Calculated values of Fermi velocity and density are given for 20 crystals that contain titanium. All calculations were carried out in VASP 6.6.1 at the TPSS level.

| crystal | structure | mean Fermi velocity (×10⁵ m/s) | density (g/cm³) |
|---|---|---|---|
| Ti2Ni | antifluorite | 1.92 | 5.283 |
| TiH2 | fluorite | 1.94 | 3.877 |
| TiMoC | P3m1 | 2.07 | 6.889 |
| TiMoGe | P3m1 | 2.31 | 7.301 |
| CeTi | R-3m | 2.33 | 7.280 |
| TiAg3 | Cu3Au type | 2.46 | 8.844 |
| Ti2Cd | I4/mmm | 2.79 | 6.404 |
| TiMoSi | P3m1 | 2.89 | 6.051 |
| TiVIrMo | F-43m | 3.16 | 11.147 |
| TiGe | P6_3/mmc | 3.44 | 4.790 |
| TiTa | P4/mmm | 3.54 | 10.826 |
| TiIrWMo | F-43m | 3.56 | 14.222 |
| TiMoN2 | P-3m1 | 3.63 | 7.224 |
| TiCo | CsCl type | 3.87 | 6.836 |
| TiAg | P4/nmm | 4.01 | 7.618 |
| ZrTiN2 | P-6m2 | 4.17 | 6.390 |
| TiSi | Cmmm | 4.40 | 4.433 |
| TiN | P6_3/mmc | 4.72 | 4.556 |
| TiP | rock salt | 5.13 | 4.249 |
| TiTaCN | P4/mmm | 7.95 | 10.142 |

Within this set, the density cannot be inferred from the Fermi velocity in any clear way. A comparison of TiIrWMo and TiMoN2 shows that a similar Fermi velocity (3.56 ×10⁵ m/s, 3.63 ×10⁵ m/s) does not imply a similar density (14.222 g/cm³, 7.224 g/cm³). No steady trend of the density is observed on going down the group in TiMoC 6.889 g/cm³, TiMoSi 6.051 g/cm³, TiMoGe 7.301 g/cm³.

Calculations of this kind do not show whether all of these crystals can be made, and some of them exist only on paper.